This table gives the volume per atom and density of 16 crystals of four elements as calculated with PBEsol in VASP. The column of mean atomic mass comes from the formula, not from the calculations.

<table>
<tr><th>crystal</th><th>volume per atom (Å³)</th><th>mean atomic mass (u)</th><th>density (g/cm³)</th></tr>
<tr><td>MgSn2Pb2Te5 (P4mm)</td><td>30.5</td><td>131</td><td>7.160</td></tr>
<tr><td>InSbTe2S (Pm)</td><td>28.8</td><td>105</td><td>6.043</td></tr>
<tr><td>GaIn5As3N3 (Cm)</td><td>20.2</td><td>76</td><td>6.229</td></tr>
<tr><td>Al2InBiP2 (Cm)</td><td>25.3</td><td>73</td><td>4.816</td></tr>
<tr><td>Ca6As2I3Br3 (P-4m2)</td><td>31.0</td><td>72</td><td>3.866</td></tr>
<tr><td>ZrNb2Pb3O9 (Cmmm)</td><td>13.5</td><td>70</td><td>8.544</td></tr>
<tr><td>ScSn2BiO6 (Amm2)</td><td>14.8</td><td>59</td><td>6.598</td></tr>
<tr><td>BaSrCrO3 (Imm2)</td><td>15.8</td><td>54</td><td>5.699</td></tr>
<tr><td>AlB2SbAs2 (P3m1)</td><td>18.2</td><td>53</td><td>4.882</td></tr>
<tr><td>K2GeSnCl6 (P4/mmm)</td><td>30.3</td><td>48</td><td>2.641</td></tr>
<tr><td>V2GePbO6 (Fm-3m)</td><td>11.0</td><td>48</td><td>7.199</td></tr>
<tr><td>MgZnCd2O4 (Cm)</td><td>14.0</td><td>47</td><td>5.621</td></tr>
<tr><td>MgZn2CdO4 (I4/mmm)</td><td>10.6</td><td>41</td><td>6.490</td></tr>
<tr><td>InNi2PO6 (R3)</td><td>9.6</td><td>36</td><td>6.200</td></tr>
<tr><td>Al3Ga2P4N (Cm)</td><td>17.9</td><td>36</td><td>3.323</td></tr>
<tr><td>Ca3ZrTi2O9 (P-3m1)</td><td>12.3</td><td>30</td><td>4.075</td></tr>
</table>

As a rule, where the volume per atom is larger, the mean atomic mass is higher too. The tendency does not hold for K2GeSnCl6 compared with ZrNb2Pb3O9. With 30.3 Å³ its volume per atom is larger than the 13.5 Å³ of ZrNb2Pb3O9, while its mean atomic mass of 48 u is lower than 70 u. The comparison of Al3Ga2P4N with V2GePbO6 shows yet another exception of the same kind. With 17.9 Å³, Al3Ga2P4N has the larger volume per atom (against 11.0 Å³ for V2GePbO6), and still its mean atomic mass, 36 u, is lower than the 48 u obtained for V2GePbO6. No crystal here exceeds Ca6As2I3Br3 in volume per atom, which reaches 31.0 Å³, and none falls below InNi2PO6, which comes to 9.6 Å³. Splitting the table into the 8 crystals that contain oxygen and the rest gives mean volume per atom values of 12.7 Å³ and 25.3 Å³.